Calculated band gaps of crystals that contain silicon

Quantum ESPRESSO 7.5 was used with PBE+D3(BJ) to calculate the band gaps of 14 crystals that contain silicon. The table gives the results. Before these calculations, the structures had been relaxed with PBEsol. Mean atomic mass depends only on the formula. It is not a result of the calculations.

```json
[
  {"crystal": "Mg3ZnSi4As8", "structure": "P1", "mean atomic mass (u)": 53, "band gap (eV)": 1.119},
  {"crystal": "KLaSi2O6", "structure": "Pmn2_1", "mean atomic mass (u)": 33, "band gap (eV)": 2.857},
  {"crystal": "SnSiO4", "structure": "Pnc2", "mean atomic mass (u)": 35, "band gap (eV)": 2.476},
  {"crystal": "Ga2SiGeO7", "structure": "Cm", "mean atomic mass (u)": 32, "band gap (eV)": 2.875},
  {"crystal": "Si3N4", "structure": "Fd-3m", "mean atomic mass (u)": 20, "band gap (eV)": 3.414},
  {"crystal": "SiO2", "structure": "Pbcn", "mean atomic mass (u)": 20, "band gap (eV)": 5.681},
  {"crystal": "Si2N2O", "structure": "Cmc2_1", "mean atomic mass (u)": 20, "band gap (eV)": 5.054},
  {"crystal": "LaSi2Ge2", "structure": "P-3m1", "mean atomic mass (u)": 68, "band gap (eV)": 0.000},
  {"crystal": "Si3C5", "structure": "P-43m", "mean atomic mass (u)": 18, "band gap (eV)": 1.358},
  {"crystal": "SnSiO4", "structure": "I4_1md", "mean atomic mass (u)": 35, "band gap (eV)": 2.456},
  {"crystal": "Si3N4", "structure": "I-43d", "mean atomic mass (u)": 20, "band gap (eV)": 4.115},
  {"crystal": "SiO2", "structure": "P6_3/mmc", "mean atomic mass (u)": 20, "band gap (eV)": 5.417},
  {"crystal": "InSi", "structure": "I-4m2", "mean atomic mass (u)": 71, "band gap (eV)": 0.000},
  {"crystal": "Li4SiGeO6", "structure": "Cm", "mean atomic mass (u)": 19, "band gap (eV)": 4.304}
]
```

In most pairs of crystals, the one with the higher mean atomic mass has the smaller band gap. Ga2SiGeO7 is an exception. Its mean atomic mass is higher than that of Si3C5, 32 u against 18 u. Yet its band gap is larger, 2.875 eV against 1.358 eV. Split the table in two. The 8 crystals that contain oxygen average 3.890 eV in band gap. The others average 1.668 eV.

Not every crystal here is known to be makeable. Some exist only on paper. Calculations like these cannot settle that.